**Crystals of space group R3m: Fermi velocity and mean nearest-neighbour distance**

This table contains calculated values of Fermi velocity and mean nearest-neighbour distance for 8 crystals of space group R3m. All calculations were done in GPAW 26.7.0 using PBE.

| crystal | mean Fermi velocity (×10⁵ m/s) | mean nearest-neighbour distance (Å) |
|---|---|---|
| SnPbBiAs | 6.945 | 2.8734 |
| GaAuSeS | 6.080 | 2.6423 |
| MgIrAs2 | 4.735 | 2.4254 |
| TiVCN | 4.131 | 2.0943 |
| CoAuSe2 | 3.581 | 2.3194 |
| HgGeBiAs | 3.447 | 2.6722 |
| CuBiTe2 | 3.341 | 2.7428 |
| TiMoGe | 2.970 | 2.5860 |

No clear relation between the Fermi velocity and the mean nearest-neighbour distance can be seen in this table. Of all crystals in the table, SnPbBiAs has the largest mean nearest-neighbour distance, at 2.8734 Å. TiVCN has the smallest, at 2.0943 Å. It should be kept in mind that these calculations do not establish whether each crystal can be made, and some are known only on paper.